Computed maximum gap near the Fermi level, outward shift of the neighbours and defect formation energy for sulfur vacancies

With r2SCAN in the unnamed plane-wave code, the maximum gap near the Fermi level, outward shift of the neighbours and defect formation energy were calculated for 12 sulfur vacancies. The table collects the results.

| crystal | crystal structure | defect | max. gap near the Fermi level (eV) | mean outward shift of neighbours (Å) | defect formation energy (eV) |
|---|---|---|---|---|---|
| Au2SnS3 | Cc | S vacancy (site 1 of 3), cell of 35 atoms | 1.125 | -0.342 | 1.3 |
| MgZn3Hg2S6 | Cm | S vacancy (site 5 of 6), cell of 23 atoms | 1.548 | -0.158 | 1.9 |
| Pb7TeSeS5 | R3m | S vacancy (site 2 of 5), cell of 41 atoms | 0.385 | -0.078 | 2.4 |
| Cd5Te2SeS2 | R3m | S vacancy (site 2 of 2), cell of 29 atoms | 0.625 | -0.162 | 2.9 |
| MgHgS2 | P-4m2 | S vacancy, cell of 31 atoms | 1.912 | -0.211 | 2.4 |
| Ga2TeS2 | I4_1md | S vacancy, cell of 39 atoms | 1.854 | 0.043 | 2.6 |
| Cd5SeS4 | R3m | S vacancy (site 1 of 4), cell of 29 atoms | 1.426 | -0.271 | 3.1 |
| ZnCd5S6 | P3m1 | S vacancy (site 4 of 6), cell of 47 atoms | 1.312 | -0.032 | 3.4 |
| Al2S3 | Cc | S vacancy (site 1 of 3), cell of 29 atoms | 3.217 | 0.070 | 3.2 |
| Zn3Cd2Te2S3 | R3m | S vacancy (site 2 of 3), cell of 29 atoms | 0.854 | -0.329 | 3.4 |
| Cd2SnS3 | P-3m1 | S vacancy (next to 3 Cd and 3 Sn), cell of 23 atoms | 0.249 | -0.050 | 2.5 |
| ZrSeS | – | S vacancy, sheet, cell of 35 atoms | 1.172 | 0.419 | 3.3 |

At the top end of the maximum gap near the Fermi level range stands the S vacancy in Al2S3 with 3.217 eV. The bottom end is the S vacancy in Cd2SnS3 with 0.249 eV. No clear connection between maximum gap near the Fermi level and outward shift of the neighbours can be seen in these data. For the crystals that contain cadmium, 5 in number, the mean maximum gap near the Fermi level is 0.893 eV. The rest come to 1.602 eV.

Neutral defects only are considered here. Their energies count atoms as exchanged with the pure elements.